# Computed density and volume per atom for a set of crystals of space group P2_1/c

For 9 crystals of space group P2_1/c, the density and volume per atom were calculated with PET-OMAD-S in UPET 0.3.1, and the table gathers the results. Unlike the other columns, the mean atomic mass comes straight from the formula rather than from the calculations.

\begin{tabular}{lrrr}
\hline
crystal & mean atomic mass (u) & density (g/cm³) & volume per atom (Å³) \\
\hline
GeO2 & 34.88 & 4.08 & 14.2 \\
SiO2 & 20.03 & 2.54 & 13.1 \\
SnO2 & 50.24 & 6.01 & 13.9 \\
BaGa2As2 & 85.32 & 5.63 & 25.2 \\
LiScTe4 & 93.72 & 5.57 & 27.9 \\
CO2 & 14.67 & 3.27 & 7.5 \\
FeSbS & 69.89 & 7.27 & 16.0 \\
RbBSe3 & 66.64 & 4.17 & 26.5 \\
Pt5S4 & 122.63 & 12.39 & 16.4 \\
\hline
\end{tabular}

A higher mean atomic mass generally goes with a larger volume per atom here, although individual crystals may not follow it. The rule does not hold for every pair. Pt5S4 has a higher mean atomic mass than RbBSe3 (122.63 u against 66.64 u), yet a smaller volume per atom (16.4 Å³ against 26.5 Å³).